# Gap between filled and empty levels, distance to the site's neighbours and change in volume per atom for point defects in crystals that contain oxygen

Listed: 11 point defects in crystals that contain oxygen, with their gap between filled and empty levels, distance to the site's neighbours and change in volume per atom from PBEsol calculations in the unnamed plane-wave code.

| crystal | crystal structure | defect | gap between filled and empty levels (eV) | mean distance to neighbours (Å) | change in volume (%) |
|---|---|---|---|---|---|
| TaGaO4 | P2/c | 12.5% S | 1.78 | 2.4061 | 10.39 |
| Ba3Nb2O8 | R-3m | 3.12% S | 4.04 | 2.2927 | 1.74 |
| MgCoGeO4 | Imma | In-doped, cell of 28 atoms | 0.00 | 2.1428 | 3.51 |
| HfO2 | rutile | 6.25% N | 0.58 | 2.1332 | 0.81 |
| Mg2ZrO4 | I-42d | 6.25% N | 1.12 | 2.0600 | 1.09 |
| SrTiO3 | I4/mcm | Au-doped, cell of 40 atoms | 0.00 | 2.0382 | 1.31 |
| TiO2 | Imma | 2.78% N, +3% biaxial strain in the (100) plane | 0.54 | 1.9999 | 0.36 |
| InGaZnO4 | R3m | Co-doped, cell of 28 atoms | 0.52 | 1.9660 | -3.66 |
| SnO2 | P4_2/mnm | Mn-doped, cell of 24 atoms | 1.17 | 1.9319 | -3.12 |
| ZnCdO2 | P3m1 | Ga-doped, cell of 36 atoms | 0.00 | 1.8974 | 0.21 |
| Cu2O | Pn-3m | 6.25% N | 0.00 | 1.7948 | -0.12 |

Change in volume per atom and distance to the site's neighbours mostly rise together: a larger change in volume per atom usually means a larger distance to the site's neighbours. Counterexample: Au-doped SrTiO3 and HfO2 with 6.25% N. Change in volume per atom: 1.31 % and 0.81 %. Distance to the site's neighbours: 2.0382 Å and 2.1332 Å. So Au-doped SrTiO3 has the larger change in volume per atom and yet the smaller distance to the site's neighbours. Distance to the site's neighbours: maximum 2.4061 Å (TaGaO4 with 12.5% S), minimum 1.7948 Å (Cu2O with 6.25% N).